Calculated formation energies of crystals of space group C2/m

The table summarizes SevenNet-0 results from SevenNet 0.13.0 for the formation energies of 13 crystals of space group C2/m. Only the mean atomic mass is not computed here. It is fixed by the formula of each crystal.

```
crystal    formation energy (eV/atom)  mean atomic mass (u)
In2Ni3Bi2                      -0.079                   118
Ni3Pt                          -0.046                    93
Ge5Sn                           0.024                    80
InBiO3                         -1.381                    74
ZrTaAlC3                       -0.440                    56
Sr4TiSnO8                      -2.756                    46
Na2Cu4S3                       -0.517                    44
Li2NbBiO6                      -1.831                    41
Sc2InN3                        -1.230                    41
ZrHfTi2O8                      -3.128                    41
YAlGa6N8                       -0.404                    40
ZrTiO4                         -3.205                    34
Al2O3                          -3.037                    20
```

Of all entries, Ge5Sn shows the highest formation energy, 0.024 eV/atom, and ZrTiO4 the lowest, -3.205 eV/atom. The mean atomic mass and the formation energy tend to rise together, with a higher mean atomic mass generally accompanied by a higher formation energy.

Still, there are departures from the trend, such as Sr4TiSnO8 and YAlGa6N8. Here Sr4TiSnO8 has the higher mean atomic mass, at 46 u against 40 u, while its formation energy is lower, at -2.756 eV/atom against -0.404 eV/atom. Taken as a group, the 6 crystals that contain oxygen show a mean formation energy of -2.556 eV/atom. For the remaining crystals the mean is -0.385 eV/atom.